## Table of band gap, formation energy, density and volume per atom for crystals that contain gallium

The table lists 13 crystals that contain gallium. For each, it gives the band gap, formation energy, density and volume per atom. All values were calculated with vdW-DF-cx in VASP.

```
crystal     structure  band gap (eV)  formation energy (eV/atom)  density (g/cm³)  volume per atom (Å³)
AlGaIr2        P4/mmm           0.00                       -0.67           14.610                13.672
AlGaRu2        P4/mmm           0.00                       -0.46            9.291                13.353
Mn2GaNiN       P4/mmm           0.00                       -0.36            7.897                10.610
AlGaCo2        P4/mmm           0.00                       -0.49            7.812                11.403
AlGaNi2       Heusler           0.00                       -0.55            7.500                11.850
AlGaNi2        P4/mmm           0.00                       -0.55            7.488                11.870
GaInN2           P3m1           0.28                       -0.26            6.543                13.485
YGaN2            P3m1           0.89                       -0.97            5.265                14.716
AlGaInSb2P     C222_1           0.16                       -0.15            4.858                27.688
AlGaTlP3         P3m1           0.47                       -0.20            4.840                22.530
AlGa2InSe4       P3m1           0.88                       -0.55            4.826                25.681
AlGaInP3         P3m1           1.07                       -0.37            3.816                22.080
AlGaBP3          P3m1           0.96                       -0.26            3.176                17.467
```

Split the table into two groups. The 3 crystals that contain nickel have a mean band gap of 0.00 eV. The rest average 0.47 eV. The density tends to go against the band gap. Crystals whose band gap is larger mostly have a density that is lower. YGaN2 and AlGaTlP3 break this trend. YGaN2 has the larger band gap of the two, 0.89 eV against 0.47 eV. Yet its density is higher: 5.265 g/cm³ against 4.840 g/cm³.